**Computed density and volume per atom for crystals that contain arsenic**

Here I report calculated density and volume per atom for 6 crystals that contain arsenic. All values come from LDA calculations carried out in SIESTA.

```
crystal             density (g/cm³)  volume per atom (Å³)
Al5In2Sb2As5 (R3m)             4.57                25.526
Al2GaBSb2As2 (Cm)              4.83                22.696
Ga5AsP4 (R3m)                  4.47                20.359
Zn6As3P (R-3m)                 5.67                18.985
TiAs (rock salt)               6.14                16.611
Nb4AsP3 (P1)                   7.10                15.782
```

Across the table, the density and the volume per atom broadly move in opposite directions. Compare Al5In2Sb2As5 and Ga5AsP4. The density of Al5In2Sb2As5 is higher (4.57 g/cm³ against 4.47 g/cm³), but its volume per atom is larger (25.526 Å³ against 20.359 Å³), contrary to the tendency.